**Calculated volume per atom, density and minimum direct gap of crystals that contain gallium**

Calculations with r2SCAN in the unnamed code give the volume per atom, density and minimum direct gap listed below for 6 crystals that contain gallium.

```
crystal,structure,volume per atom (Å³),density (g/cm³),minimum direct gap (eV)
Hf2NbGaO8,I-4,10.71,8.37,3.73
LiGaSeS,I2_12_12_1,21.58,3.61,3.15
NbGaCl6,R-3,27.54,2.83,1.49
Ba2GaSbO6,P4/mmm,13.28,7.03,1.21
GaCd2CuS4,I-42m,21.80,4.63,0.98
YSc8AlGa2N12,C2/m,11.12,4.87,0.88
```

The table shows a tendency for the density to be lower in crystals whose volume per atom is larger. One exception concerns Ba2GaSbO6 and YSc8AlGa2N12. The volume per atom is larger for Ba2GaSbO6 (13.28 Å³) than for YSc8AlGa2N12 (11.12 Å³), while the density of Ba2GaSbO6, at 7.03 g/cm³, is higher than that of YSc8AlGa2N12, at 4.87 g/cm³. That Ba2GaSbO6 is denser than YSc8AlGa2N12 while having the larger volume per atom is explained by its heavier atoms: the mean atomic mass is 56 u for Ba2GaSbO6 and 33 u for YSc8AlGa2N12. The density is highest for Hf2NbGaO8, at 8.37 g/cm³, and lowest for NbGaCl6, at 2.83 g/cm³.